Density and maximum zone-centre phonon frequency without LO shift calculated for crystals of space group P6/mmm

The following table gives density and maximum zone-centre phonon frequency without LO shift for 17 crystals of space group P6/mmm. The values were obtained with r2SCAN, as implemented in the unnamed plane-wave code.

| crystal | density (g/cm³) | max. phonon at Γ, no LO shift (cm⁻¹) |
|---|---|---|
| Li3N | 1.33 | 681 |
| KAl4IO6 | 2.49 | 1095 |
| KAs4IO6 | 4.14 | 784 |
| TiB2 | 4.52 | 892 |
| KBi4IO6 | 5.88 | 678 |
| Ni6MoSi6 | 6.81 | 477 |
| SrCu5 | 7.16 | 247 |
| TiCu2 | 7.46 | 244 |
| LaCd2 | 7.51 | 133 |
| FeSb | 7.78 | 222 |
| LaAg2 | 7.94 | 149 |
| ThCu2 | 10.37 | 191 |
| Pb2Bi | 11.04 | 74 |
| LaHg2 | 11.25 | 116 |
| LaIr3Si2 | 12.72 | 426 |
| SrAu5 | 13.94 | 174 |
| ThAu2 | 15.18 | 145 |

Among these crystals, the density is highest for ThAu2, at 15.18 g/cm³, and lowest for Li3N, at 1.33 g/cm³. Crystals with a higher density mostly have a lower maximum zone-centre phonon frequency without LO shift. LaIr3Si2 and LaCd2 run against this tendency. The density is 12.72 g/cm³ for LaIr3Si2 and 7.51 g/cm³ for LaCd2, but the maximum zone-centre phonon frequency without LO shift of LaIr3Si2, 426 cm⁻¹, is higher than that of LaCd2, 133 cm⁻¹. The 3 crystals that contain iodine have a mean density of 4.17 g/cm³. For the others, the mean is 8.93 g/cm³.